The table lists ionisation energy, electron affinity and layer spacing for 9 sheets that contain oxygen. All values were calculated with rev-vdW-DF2 in VASP.

```
crystal                          form  ionisation energy (eV)  electron affinity (eV)  layer spacing (Å)
LiHO                         3 layers                     5.1                    1.51              4.309
ScHO2                        2 layers                     5.5                    1.54              6.516
LiSbO2                       2 layers                     4.9                    3.57              4.325
V2Sn3O8                      3 layers                     5.8                    3.73              6.717
MgSnO2                       3 layers                     5.1                    3.83             10.438
AsPO4                        2 layers                     8.9                    4.89              4.119
WO2      turned 180°, O over a hollow                     6.5                    5.28              5.024
PtO2                         4 layers                     7.2                    5.87              4.118
MoBr2O2                      2 layers                     7.0                    5.91              7.569
```

The ionisation energy is highest for AsPO4 (8.9 eV) and lowest for LiSbO2 (4.9 eV). Sorted by ionisation energy, the crystals show a mostly rising electron affinity. A crystal with a higher ionisation energy usually has a larger electron affinity. AsPO4 does not follow this. Its ionisation energy is higher than that of MoBr2O2, 8.9 eV against 7.0 eV. Yet its electron affinity is smaller: 4.89 eV against 5.91 eV.